The table holds calculated refractive index and band gap. It covers 14 crystals that contain hafnium. The calculations used r2SCAN+D3(BJ)-ATM in the unnamed code. A relaxation with r2SCAN preceded these calculations. Unlike the other columns, the mean atomic mass follows from the formula.

| crystal | structure | long-wavelength refractive index | mean atomic mass (u) | band gap (eV) |
|---|---|---|---|---|
| Hf3SnO8 | P2 | 2.078 | 65.2 | 4.41 |
| HfO2 | Pbcn | 2.094 | 70.2 | 5.29 |
| HfSn3O8 | P2 | 2.053 | 55.2 | 3.03 |
| HfTi3O8 | C222 | 2.329 | 37.5 | 2.68 |
| Zr3HfO8 | P1 | 2.226 | 48.3 | 4.43 |
| ZrHf3O8 | P1 | 2.188 | 62.9 | 4.65 |
| MgHfIn2O6 | P-3m1 | 2.086 | 52.8 | 1.94 |
| HfTiO4 | Pmc2_1 | 1.854 | 48.4 | 3.18 |
| Zr3HfO8 | C222 | 2.015 | 48.3 | 4.58 |
| HfO2 | Pca2_1 | 2.168 | 70.2 | 4.94 |
| ZrHfO4 | Pc | 2.207 | 55.6 | 4.47 |
| HfSi3O8 | C222 | 1.845 | 32.6 | 5.38 |
| HfSn3O8 | C222 | 1.939 | 55.2 | 3.17 |
| HfSnO4 | Pnc2 | 2.064 | 60.2 | 3.74 |

There is no clear link between the mean atomic mass and the refractive index in these data. The highest refractive index belongs to HfTi3O8, at 2.329. The lowest refractive index belongs to HfSi3O8, at 1.845.